### Computed change in volume per atom and distance to the site's neighbours, cobalt-doped crystals

The table gives change in volume per atom and distance to the site's neighbours for 12 cobalt-doped crystals, calculated with CHGNet 0.3.0 in the chgnet package.

```
crystal,crystal structure,defect,change in volume (%),mean distance to neighbours (Å)
CuTe2,Pa-3,"Co-doped, cell of 24 atoms",-1.526,2.5983
Cr3Rh,Pm-3n,"Co-doped, cell of 32 atoms",-1.246,2.5047
RuS2,Pnnm,"Co-doped, cell of 24 atoms",-1.173,2.2917
OsMo3,Pm-3n,"Co-doped, cell of 32 atoms",-0.904,2.7476
FeNi3,Cu3Au type,"Co-doped, cell of 32 atoms",-0.217,2.4798
InFeO3,R32,"Co-doped, cell of 40 atoms",-0.127,2.1296
Li2Fe2AsP,P4mm,"Co-doped, cell of 24 atoms",-0.045,2.2898
Fe5Si3,P6_3/mcm,"Co-doped, cell of 32 atoms",0.080,2.3533
BiFeO3,R3c,"Co-doped, cell of 30 atoms",0.231,2.1264
AlCuO2,P6_3/mmc,"Co-doped, cell of 32 atoms",0.337,1.9529
NaTiO2,R3m,"Co-doped, cell of 28 atoms",0.710,2.1804
MgAlInO4,Imma,"Co-doped, cell of 28 atoms",1.124,2.0530
```

Broadly, as the distance to the site's neighbours rises here, the change in volume per atom falls. One exception: Co-doped OsMo3 has a larger distance to the site's neighbours than Co-doped Cr3Rh, 2.7476 Å against 2.5047 Å, but a larger change in volume per atom, -0.904 % against -1.246 %. Co-doped OsMo3 has the largest distance to the site's neighbours in the table, at 2.7476 Å, and Co-doped AlCuO2 the smallest, at 1.9529 Å.